### Oxygen-doped crystals: density of states near the Fermi level, distance to the site's neighbours and change in volume per atom

This table gives 9 oxygen-doped crystals with their density of states near the Fermi level, distance to the site's neighbours and change in volume per atom, calculated in the unnamed plane-wave code with PBEsol.

| crystal | crystal structure | defect | DOS within 0.4 eV of the Fermi level (states/eV per atom) | mean distance to neighbours (Å) | change in volume (%) |
|---|---|---|---|---|---|
| TaNb3PN3 | Pm | O-doped, cell of 32 atoms | 0.158 | 2.34 | 0.199 |
| Nb2Cr2CN | P4mm | O-doped, cell of 24 atoms | 0.451 | 2.20 | 0.179 |
| Nb4N5 | I4/m | O-doped, cell of 36 atoms | 0.256 | 2.24 | 0.216 |
| MoN | P6_3/mmc | O-doped, cell of 32 atoms | 0.456 | 2.21 | 0.329 |
| ZrMoN2 | P-6m2 | O-doped, cell of 36 atoms | 0.529 | 2.39 | 0.956 |
| Cu2GeS3 | Imm2 | O-doped, cell of 30 atoms | 0.156 | 2.49 | -0.237 |
| Pd4S | P-42_1c | O-doped, cell of 40 atoms | 0.626 | 2.38 | -0.951 |
| TaC | rock salt | O-doped, cell of 32 atoms | 0.297 | 2.36 | 0.380 |
| Hf3Nb5N8 | Pmm2 | O-doped, cell of 32 atoms | 0.293 | 2.25 | 0.171 |

Density of states near the Fermi level spans from 0.156 states/eV per atom for O-doped Cu2GeS3 to 0.626 states/eV per atom for O-doped Pd4S. No clear relation between change in volume per atom and density of states near the Fermi level shows in this table.